Calculations with PBE, carried out in VASP 6.6.1, provided the net spin moment per atom, formation energy and mean nearest-neighbour distance of the 7 crystals of space group Fd-3m given in the table.

| crystal | net moment per atom (μB) | formation energy (eV/atom) | mean nearest-neighbour distance (Å) |
|---|---|---|---|
| Co3Te4 | 0.00 | -0.1319 | 2.464 |
| MnO2 | 1.00 | -1.6470 | 1.922 |
| CuO2 | 0.33 | -0.0474 | 1.946 |
| NiIr | 0.47 | 0.0332 | 2.642 |
| CsCr2O6 | 0.11 | -1.6448 | 1.978 |
| Ni3O4 | 0.00 | -0.8090 | 1.921 |
| Fe3S4 | 0.28 | -0.3761 | 2.190 |

The mean nearest-neighbour distance does not follow the net spin moment per atom in any clear way for these crystals.